We run VASP with G0W0@PBEsol on 16 crystals that contain calcium and report their calculated band gaps in the table. We take the crystal structures as relaxed with PBEsol and do not relax them again. Unlike the other columns, the mean atomic mass depends only on the formula.

```
crystal          structure  mean atomic mass (u)  band gap (eV)
CaLiAlF6              P312                  20.9           12.0
CaF2              fluorite                  26.0           10.6
CaCN2                 R-3m                  20.0            5.5
SrCaO4                I422                  31.9            5.1
CaMgSO                 R3m                  28.1            3.8
CaHfSO2             P4/mmm                  56.5            3.5
CaSnO3    cubic perovskite                  41.4            3.4
CaZnO2                P3m1                  34.4            3.0
Ca2PCl                P3m1                  36.6            2.9
CaTe             rock salt                  83.8            2.7
SrCaPI                Pmm2                  71.4            1.7
CaBe2P2              P-3m1                  24.0            1.5
CaMg2Sb2             P-3m1                  66.4            1.4
CaY2Te4               P2/m                 104.0            1.4
Ba2CaWS6              I4/m                  69.1            0.9
CaSc2Si2              P4mm                  37.2            0.7
```

A higher mean atomic mass tends to go with a smaller band gap in this set. An exception is CaHfSO2, whose mean atomic mass of 56.5 u is higher than that of CaBe2P2 (24.0 u), while its band gap, 3.5 eV, is larger than that of CaBe2P2, 1.5 eV. Another exception involves CaTe and CaSc2Si2. Although the mean atomic mass of CaTe is higher (83.8 u against 37.2 u), the band gap of CaTe is larger than that of CaSc2Si2 (2.7 eV against 0.7 eV). At 12.0 eV, the band gap of CaLiAlF6 exceeds that of every other crystal here, and at 0.7 eV, the band gap of CaSc2Si2 falls below all the rest.